# Crystals that contain nickel: computed formation energy, Debye temperature and elastic constant C33

The table lists formation energy, Debye temperature and elastic constant C33 for 7 crystals that contain nickel, calculated at the SevenNet-0 level with SevenNet.

```
crystal       structure  formation energy (eV/atom)  elastic Debye temperature (K)  C33 (GPa)
In2NiAuPd2         P3m1                     −0.3433                            133      182.2
NiCu2Ag            P4mm                      0.1027                            257      140.6
Co2Ni2RuSi10       I4mm                     −0.4347                            260      177.3
CoNi4Si10          R-3m                     −0.4019                            294      192.3
CoNiAsP           P-3m1                     −0.4233                            301      184.8
Mn2Co3Ni3          P4mm                     −0.0135                            353      127.4
Cr5Ni4Pt         P4/mmm                      0.0186                            399      345.8
```

Knowing the formation energy of a crystal here says little about its elastic constant C33. The 4 crystals that contain cobalt have a mean formation energy of −0.3183 eV/atom, the others one of −0.0740 eV/atom.